Computed band gap and lattice parameter a: crystals of space group R3m that contain arsenic

The band gap and lattice parameter a of 7 crystals of space group R3m that contain arsenic in this table come from PBE calculations in ABINIT 10.8.3.

| crystal | band gap (eV) | a (Å) |
|---|---|---|
| Mg2AsI | 0.737 | 4.461 |
| Mg2AsBr | 0.158 | 4.410 |
| Mg2AsF | 0.986 | 4.400 |
| Mg2AsCl | 0.000 | 4.385 |
| Ga2SbAs | 0.000 | 4.236 |
| GaInAs2 | 0.000 | 4.225 |
| NaAsSeS | 0.926 | 3.859 |

Replacing one element by the next in its group does not shift the band gap steadily: Mg2AsF 0.986 eV, Mg2AsCl 0.000 eV, Mg2AsBr 0.158 eV, Mg2AsI 0.737 eV. No clear trend links the lattice parameter a to the band gap in these crystals.